The calculations used PBE as implemented in GPAW 26.7.0. They were carried out for 10 crystals that contain gallium. The table gives the resulting band gaps. Structures were not relaxed in this step. They had been relaxed beforehand with rev-vdW-DF2. The mean atomic mass depends only on the formula. It is not an output of the calculations.

```
crystal            band gap (eV)  mean atomic mass (u)
GaInGe2Te5 (P3m1)            0.0                 107.5
Ga8P3N5 (P3m1)               0.0                  45.0
Ga2AsCl (P-6m2)              0.0                  62.5
GaInSbCl (P3m1)              0.0                  85.4
Ga4As (P-43m)                0.0                  70.8
GaTe (P-6m2)                 0.3                  98.7
GaB5P3N3 (P-6m2)             0.6                  21.6
Ga2Ge2O5 (P-3m1)             0.7                  40.5
GaN (Fmm2)                   0.9                  41.9
Ga2B2AsN3 (Pmm2)             1.2                  34.8
```

Where the band gap is larger, the mean atomic mass is mostly lower. Compare GaTe with Ga8P3N5. GaTe has the larger band gap of the two, 0.3 eV against 0.0 eV. Its mean atomic mass is still higher, 98.7 u against 45.0 u. This pair is an exception. The 4 crystals that contain nitrogen have a mean band gap of 0.7 eV. The others have a mean of 0.2 eV. With PBE, calculated band gaps tend to fall short of measured ones.